Listed here are 7 crystals with the rock-salt structure together with their Debye temperature, Poisson's ratio and elastic constant C44. The values were computed with PET-OMAD-S in UPET 0.3.1.

\begin{tabular}{lrrr}
\hline
crystal & elastic Debye temperature (K) & Poisson's ratio & C44 (GPa) \\
\hline
NaI & 156.68 & 0.262 & 6.3 \\
SrTe & 202.64 & 0.241 & 13.6 \\
KCl & 232.89 & 0.268 & 6.5 \\
HfAs & 276.34 & 0.322 & 24.9 \\
TaP & 319.65 & 0.352 & 32.0 \\
ZrC & 647.53 & 0.245 & 112.3 \\
GeC & 687.26 & 0.183 & 175.6 \\
\hline
\end{tabular}

The elastic constant C44 ranges from 6.3 GPa for NaI to 175.6 GPa for GeC. A higher Debye temperature mostly goes together with a higher elastic constant C44 in this table. KCl and SrTe do not follow the tendency. The Debye temperature is 232.89 K for KCl and 202.64 K for SrTe, so higher for KCl, while the elastic constant C44 of KCl (6.5 GPa) is lower than that of SrTe (13.6 GPa).